The table lists the mean nearest-neighbour distance and density of states near the Fermi level of 12 crystals of space group Cmcm, calculated with r2SCAN in GPAW.

| crystal | mean nearest-neighbour distance (Å) | DOS within 0.2 eV of the Fermi level (states/eV per atom) |
|---|---|---|
| BaSi | 2.96 | 0.25 |
| AuI | 2.92 | 0.27 |
| Ti3Sn | 2.82 | 0.86 |
| AlSb | 2.74 | 0.38 |
| SrGa3Pd | 2.67 | 0.28 |
| TiAl | 2.64 | 0.72 |
| GaMo | 2.58 | 0.74 |
| TiCu2 | 2.57 | 0.52 |
| PtWSi | 2.56 | 0.61 |
| YRe2SiC | 2.20 | 0.42 |
| MoB | 2.08 | 0.42 |
| CoHSe2 | 2.06 | 0.27 |

The mean nearest-neighbour distance ranges from 2.06 Å for CoHSe2 to 2.96 Å for BaSi. Knowing the mean nearest-neighbour distance of a crystal here says little about its density of states near the Fermi level. Similar mean nearest-neighbour distances, 2.67 Å and 2.64 Å, go with clearly different densities of states near the Fermi level in SrGa3Pd and TiAl: 0.28 states/eV per atom and 0.72 states/eV per atom.